Computed volume per atom and maximum zone-centre phonon frequency without LO shift of crystals that contain oxygen

We calculated the volume per atom and maximum zone-centre phonon frequency without LO shift of 9 crystals that contain oxygen. The method was PBE, and the program was CP2K 2026.2. The results are in the table. Unlike the other columns, the mean atomic mass was not computed. It was derived from the formula. With PBE, volumes tend to be a little too large. So densities tend to be a little too low.

```
crystal             volume per atom (Å³)  max. phonon at Γ, no LO shift (cm⁻¹)  mean atomic mass (u)
BaCaHf2O6 (P4/mmm)                 14.20                                 782.0                  63.0
RhIrO4 (Cmmm)                      10.80                                 719.2                  59.9
La2LuAlO6 (Cm)                     14.98                                 611.6                  57.6
TaSbO5 (I4mm)                      19.10                                 943.7                  54.7
LuScO3 (R32)                       12.90                                 606.4                  53.6
SnO2 (P4_2/mnm)                    12.80                                 683.0                  50.2
ScTaO4 (P-4m2)                     10.69                                 670.1                  48.3
YCuO2 (R-3m)                       15.78                                 650.9                  46.1
Li2ScInO4 (I-4m2)                  11.04                                 563.4                  29.7
```

No clear pattern connected volume per atom with maximum zone-centre phonon frequency without LO shift among these crystals. The volume per atom ranged from 10.69 Å³ for ScTaO4 to 19.10 Å³ for TaSbO5.